## Table of crystals of space group Fm-3m that contain antimony with their minimum optical phonon frequency, band gap and density

The following table collects calculated minimum optical phonon frequency, band gap and density for 9 crystals of space group Fm-3m that contain antimony. We obtain them with PBEsol in Quantum ESPRESSO 7.5.

```
crystal     min. optical phonon at Γ (cm⁻¹)  band gap (eV)  density (g/cm³)
Cu3Sb                                  84.3            0.0             9.03
Cs2NaSbCl6                            −27.3            3.0             3.36
Na3Sb                                  85.2            0.5             3.07
Tl3SbBr6                              −47.4            0.6             5.29
Cs2AgSbF6                              19.6            2.2             5.19
Cs3Sb                                  42.1            0.9             4.72
K3Sb                                   63.9            0.9             2.73
Rb3Sb                                  45.1            0.5             3.77
LiSbF6                                −41.2            4.8             3.30
```

- When we move to crystals whose band gap is larger, the minimum optical phonon frequency mostly becomes lower.
- Compare Cs2AgSbF6 with Tl3SbBr6: the band gap is 2.2 eV for Cs2AgSbF6 and 0.6 eV for Tl3SbBr6, while the minimum optical phonon frequency is 19.6 cm⁻¹ and −47.4 cm⁻¹. So the crystal with the larger band gap here has the higher minimum optical phonon frequency.
- Of all entries, LiSbF6 has the largest band gap, at 4.8 eV, and Cu3Sb the smallest band gap, at 0.0 eV.

Where the table gives a negative frequency, the mode is in fact imaginary. The structure then does not sit at a stable point in this form.